## Calculated density and volume per atom for crystals of two elements

The following table gives density and volume per atom for 10 crystals of two elements, as calculated by LAMMPS 22 Jul 2025 at the MEAM level. Mean atomic masses are obtained from the formulas and are independent of the calculations.

| crystal | density (g/cm³) | volume per atom (Å³) | mean atomic mass (u) |
|---|---|---|---|
| Li2Mg (Cmcm) | 1.022 | 20.7 | 12.7 |
| Li3Mg2 (C2/m) | 1.088 | 21.2 | 13.9 |
| LiMg (WC type) | 1.235 | 21.0 | 15.6 |
| LiMg (P-6m2) | 1.170 | 22.2 | 15.6 |
| MgAl4 (R-3m) | 2.470 | 17.8 | 26.4 |
| TiAl (CsCl type) | 3.678 | 16.9 | 37.4 |
| AlCo (Imma) | 5.527 | 12.9 | 43.0 |
| AlCo (P2_13) | 5.874 | 12.1 | 43.0 |
| FeCo (Cmme) | 8.369 | 11.4 | 57.4 |
| FeCo2 (P-3m1) | 8.459 | 11.4 | 57.9 |

Crystals that contain cobalt (4 entries) have a mean volume per atom of 11.9 Å³, the others one of 20.0 Å³. Crystals with a higher density tend to have a smaller volume per atom. One exception: density is 1.170 g/cm³ for LiMg (P-6m2) and 1.022 g/cm³ for Li2Mg, while volume per atom is 22.2 Å³ for LiMg (P-6m2) and 20.7 Å³ for Li2Mg, so the volume per atom of LiMg (P-6m2) is larger despite its higher density. LiMg (P-6m2) takes up more volume per atom than Li2Mg but is still denser, because its atoms weigh more on average, 15.6 u compared with 12.7 u.